The table below lists the calculated Young's modulus, density and elastic constant C12 of 11 crystals of space group Pm-3m. All values were obtained with MACE-MPA-0 in MACE 0.3.16.

| crystal | Young's modulus (GPa) | density (g/cm³) | C12 (GPa) |
|---|---|---|---|
| TaO | 247 | 12.785 | 159.3 |
| Hf3TiC4 | 476 | 10.805 | 124.8 |
| HfTi3N4 | 376 | 7.695 | 124.1 |
| Ti3AuC | 193 | 8.164 | 116.5 |
| Mn3GaC | 230 | 7.090 | 97.3 |
| SrEu3O4 | 146 | 7.516 | 46.9 |
| Sc3InB | 123 | 4.299 | 27.6 |
| Sr3PbO | 81 | 5.774 | 26.3 |
| Ba3GeO | 56 | 5.289 | 22.4 |
| As | 111 | 6.149 | 17.4 |
| Li3InB | 41 | 2.980 | 1.6 |

Crystals with a higher density tend to have a higher elastic constant C12 as well. An exception is As: its density is higher than that of Sc3InB (6.149 g/cm³ against 4.299 g/cm³), yet its elastic constant C12 is lower (17.4 GPa against 27.6 GPa). The density ranges from 2.980 g/cm³ for Li3InB up to 12.785 g/cm³ for TaO.